The table lists density of states near the Fermi level and net spin moment per atom for 8 crystals of space group Pmmm. We compute every value with PBEsol, running the unnamed code.

```json
[
  {"crystal": "MnFe3Pd2Pt2", "DOS within 0.2 eV of the Fermi level (states/eV per atom)": 1.1, "net moment per atom (μB)": 1.65},
  {"crystal": "FeCo2Pt", "DOS within 0.2 eV of the Fermi level (states/eV per atom)": 1.0, "net moment per atom (μB)": 1.59},
  {"crystal": "FeCo2Ni", "DOS within 0.2 eV of the Fermi level (states/eV per atom)": 1.1, "net moment per atom (μB)": 1.58},
  {"crystal": "FeCo2Pd", "DOS within 0.2 eV of the Fermi level (states/eV per atom)": 1.0, "net moment per atom (μB)": 1.58},
  {"crystal": "FeCoNiPt", "DOS within 0.2 eV of the Fermi level (states/eV per atom)": 0.7, "net moment per atom (μB)": 1.39},
  {"crystal": "MnFeNi5Pt", "DOS within 0.2 eV of the Fermi level (states/eV per atom)": 0.7, "net moment per atom (μB)": 1.21},
  {"crystal": "MnZnNiRh", "DOS within 0.2 eV of the Fermi level (states/eV per atom)": 0.5, "net moment per atom (μB)": 1.04},
  {"crystal": "CoCuPt2", "DOS within 0.2 eV of the Fermi level (states/eV per atom)": 0.9, "net moment per atom (μB)": 0.65}
]
```

Averaging the density of states near the Fermi level over the 4 crystals that contain nickel gives 0.8 states/eV per atom. Over the remaining crystals it gives 1.0 states/eV per atom. The table shows a clear tendency. Crystals whose density of states near the Fermi level is higher mostly have a net spin moment per atom that is larger too. Take FeCo2Ni and FeCo2Pt. The density of states near the Fermi level of FeCo2Ni is higher, 1.1 states/eV per atom against 1.0 states/eV per atom, but its net spin moment per atom, 1.58 μB, is smaller than that of FeCo2Pt, 1.59 μB.